# A comparison of Debye temperature, Young's modulus and formation energy among crystals that contain scandium

The table below lists the Debye temperature, Young's modulus and formation energy of 12 crystals that contain scandium, all calculated with LDA in GPAW.

| crystal | structure | elastic Debye temperature (K) | Young's modulus (GPa) | formation energy (eV/atom) |
|---|---|---|---|---|
| ScAg | CsCl type | 287 | 94.91 | -0.3334 |
| ScZrCo4Si4 | Cmmm | 588 | 273.50 | -0.9071 |
| YSc3Pt4Sb4 | P-43m | 298 | 155.78 | -1.2189 |
| BaScGeH | P-6m2 | 295 | 77.31 | -0.6488 |
| Sc4Sb3As | Pm-3m | 324 | 110.71 | -1.0954 |
| CaScGeH | P-6m2 | 354 | 74.32 | -0.6427 |
| ScAlN2 | R-3m | 975 | 418.70 | -1.8777 |
| ScNi2Sn | Heusler | 374 | 161.16 | -0.6366 |
| ScGaN2 | R-3m | 731 | 339.37 | -1.3087 |
| Y3ScPt4Sb4 | P-43m | 284 | 147.59 | -1.2435 |
| ScInN2 | R-3m | 610 | 296.71 | -1.1246 |
| ScAlBi2O6 | R3 | 409 | 167.28 | -2.5602 |

Sorting the crystals by Debye temperature reveals a general tendency for the Young's modulus to be higher where the Debye temperature is higher. The trend does not hold for every pair. For CaScGeH the Debye temperature is 354 K, higher than the 284 K of Y3ScPt4Sb4, but the Young's modulus of CaScGeH is 74.32 GPa, which is lower than the 147.59 GPa found for Y3ScPt4Sb4. Taking the 3 crystals that contain nitrogen as one group, their mean Young's modulus comes to 351.59 GPa, against 140.28 GPa for all other crystals in the table.